The table lists mean nearest-neighbour distance and work function for 10 films that contain lead, all computed with LDA in VASP 6.6.1.

```
crystal	crystal structure	film	mean nearest-neighbour distance (Å)	work function (eV)
SiPbO4(100)	Pmn2_1	4.5 Å	1.82	7.5
Zn2Pb3S5(001)	–	15 Å, Zn at the surface	2.59	5.7
Ge2Pb5Se7(110)	–	15 Å, Ge at the surface	2.85	5.2
AgAuSnPb(10-10)	–	7 Å, Pb at the surface	2.75	4.1
Sn2Pb5Se7(110)	–	15 Å, Sn at the surface	2.91	4.9
Na3Pb2(110)	C2/m	5.1 Å	3.15	2.6
SnPbSb2(11-20)	P-6m2	5.1 Å	2.92	4.6
CoAuPb4(100)	I422	13.8 Å	2.69	4.0
Cd2Pb3S5(001)	–	15 Å, Cd at the surface	2.73	5.2
Ca2Au2Pb(100)	P4/mbm	11.7 Å	2.89	3.2
```

Where the mean nearest-neighbour distance is larger, the work function is mostly smaller. Ge2Pb5Se7(110) breaks the pattern relative to CoAuPb4(100), with a larger mean nearest-neighbour distance (2.85 Å vs 2.69 Å) but a larger work function (5.2 eV vs 4.0 eV). The work function averages 3.8 eV over the 3 crystals that contain gold and 5.1 eV over the rest.